Point defects in crystals that contain oxygen and their calculated maximum atomic spin moment and gap between filled and empty levels

Calculations with LDA in CP2K supply the maximum atomic spin moment and gap between filled and empty levels of the 15 point defects in crystals that contain oxygen shown below. These calculations start from structures that had been relaxed with PBEsol.

\begin{tabular}{lrrrr}
\hline
crystal & crystal structure & defect & max. spin moment of an atom (μB) & gap between filled and empty levels (eV) \\
\hline
Al2O3 & R-3c & Al vacancy, cell of 39 atoms & 0.4 & 0.00 \\
La2O3 & P-3m1 & Cd-doped, cell of 45 atoms & 0.2 & 0.00 \\
Y3AlO6 & R3 & Zn-doped, cell of 40 atoms & 0.1 & 0.00 \\
ZnSnO3 & C2/m & Bi-doped, cell of 30 atoms & 0.2 & 0.00 \\
CsAlO2 & Fd-3m & Sn-doped, cell of 32 atoms & 0.6 & 0.00 \\
MgZnO2 & R-3m & Zn vacancy, −1.5\% biaxial strain in the (0001) plane, cell of 27 atoms & 0.2 & 0.00 \\
SiGeO4 & Pmn2\_1 & 12.5\% N & 0.9 & 0.08 \\
GeC3O8 & C2 & Al-doped, cell of 24 atoms & 0.3 & 0.12 \\
V2Mn2O7 & C2/m & P-doped, cell of 33 atoms & 4.5 & 0.13 \\
ZrTiO4 & I-4m2 & Bi-doped, −1\% biaxial strain in the (001) plane, cell of 30 atoms & 0.2 & 0.13 \\
Fe3PO7 & R3m & 14.3\% F & 4.0 & 0.17 \\
Mg4ZrTiO8 & C2/m & Mg vacancy (6-fold site), cell of 27 atoms & 0.6 & 0.30 \\
AlFeBi2O6 & R3 & Al-on-Bi antisite (site 2 of 2), cell of 40 atoms & 4.1 & 0.83 \\
ScFeBi2O6 & R3 & Al-doped, cell of 40 atoms & 4.1 & 1.00 \\
RbCdH2I3O & Cc & N-doped, cell of 32 atoms & 0.8 & 1.17 \\
\hline
\end{tabular}

A mean gap between filled and empty levels of 0.67 eV is found for the 3 crystals that contain iron, and one of 0.16 eV for all other crystals in the table. In general, a larger gap between filled and empty levels is accompanied by a larger maximum atomic spin moment, though the relation is not strict. The tendency does not hold for Bi-doped ZrTiO4 and Sn-doped CsAlO2. With a gap between filled and empty levels of 0.13 eV, Bi-doped ZrTiO4 lies above Sn-doped CsAlO2 at 0.00 eV, yet the maximum atomic spin moment of Bi-doped ZrTiO4 is smaller, with 0.2 μB against 0.6 μB. A further exception is found in N-doped RbCdH2I3O and P-doped V2Mn2O7: N-doped RbCdH2I3O has the larger gap between filled and empty levels (1.17 eV against 0.13 eV), yet its maximum atomic spin moment (0.8 μB) is smaller than that of P-doped V2Mn2O7 (4.5 μB).